For 17 point defects in crystals that contain zirconium, the defect formation energy and density of states near the Fermi level were calculated with PBEsol using VASP 6.6.1. The results are given below.

```
crystal     crystal structure                                               defect  defect formation energy (eV)  DOS within 0.4 eV of the Fermi level (states/eV per atom)
Zr2Hf2CN2                 R3m                    Hf interstitial, cell of 29 atoms                          6.60                                                      0.354
ZrP2                     Pnma     Zr-on-P antisite (6-fold site), cell of 24 atoms                          5.60                                                      0.329
Ba3ZrRu2O9           P6_3/mmc                         Ru vacancy, cell of 29 atoms                          4.50                                                      0.535
Zr2HfTiN4                 R3m                         Hf vacancy, cell of 31 atoms                          3.48                                                      0.312
ZrTiN2                   Pmmn  N vacancy (next to 4 Ti and 2 Zr), cell of 31 atoms                          3.13                                                      0.391
ZrTiH2                   Pmmm                         Ti vacancy, cell of 31 atoms                          2.74                                                      0.603
Zr3HfCN3                  R3m                     N interstitial, cell of 33 atoms                          2.63                                                      0.264
ScZrCu2                P4/mmm                         Sc vacancy, cell of 31 atoms                          2.27                                                      0.991
ZrTaC2                   Pmm2            C vacancy (site 3 of 6), cell of 23 atoms                          0.84                                                      0.283
Zr2Al4C5                 R-3m  C vacancy (next to 3 Al and 3 Zr), cell of 32 atoms                          0.74                                                      0.161
ZrC                 rock salt                     O interstitial, cell of 33 atoms                          0.55                                                      0.162
Zr3TiC4                 Pm-3m                  Ti-on-Zr antisite, cell of 32 atoms                          0.28                                                      0.166
ZrHfTiN3                 P3m1                  Zr-on-Hf antisite, cell of 24 atoms                          0.12                                                      0.337
Zr3O                   P6_322                          O vacancy, cell of 23 atoms                          0.09                                                      0.738
ZrWSi                   P-62m                   Zr-on-W antisite, cell of 27 atoms                         −0.19                                                      0.765
ZrN                 NiAs type                     O interstitial, cell of 37 atoms                         −0.60                                                      0.254
SrZrNi4P4                C2/m                     O interstitial, cell of 31 atoms                         −0.77                                                      0.357
```

The defect formation energy and the density of states near the Fermi level show no clear relation in this table. Of the crystals listed, the Sc vacancy in ScZrCu2 has the highest density of states near the Fermi level (0.991 states/eV per atom) and the C vacancy in Zr2Al4C5 the lowest density of states near the Fermi level (0.161 states/eV per atom). The defects considered are neutral. Their energies are given relative to the pure elements as the source and sink of atoms.